# Calculated maximum zone-centre phonon frequency without LO shift, Debye temperature and longitudinal speed of sound of crystals of space group Pmm2

Listed here are 11 crystals of space group Pmm2 with their maximum zone-centre phonon frequency without LO shift, Debye temperature and longitudinal speed of sound. The values come from calculations with PET-MAD-S 1.6, run in UPET.

| crystal | max. phonon at Γ, no LO shift (cm⁻¹) | elastic Debye temperature (K) | longitudinal speed of sound (km/s) |
|---|---|---|---|
| NbVN2 | 642.5 | 850 | 8.847 |
| Nb4CN3 | 710.3 | 710 | 7.955 |
| HfNbN2 | 616.4 | 618 | 6.904 |
| W3MoSi7Ge | 451.2 | 586 | 6.713 |
| TiWSi2 | 420.6 | 398 | 5.738 |
| Nb3Al2W3 | 325.8 | 395 | 5.258 |
| GaBSbAs | 572.8 | 374 | 5.166 |
| Si5Ge8Sn3 | 386.8 | 329 | 5.007 |
| AlGaBiP | 381.1 | 269 | 4.270 |
| Ge7Pb | 273.9 | 258 | 4.026 |
| Mg3CdTe3S | 320.4 | 203 | 3.863 |

Between Mg3CdTe3S, at 203 K, and NbVN2, at 850 K, lie all other Debye temperatures of the table. In this table, longitudinal speeds of sound and Debye temperatures put the crystals in one and the same order. Not all of these crystals need exist outside of calculations, since calculations of this kind do not show whether they can be made.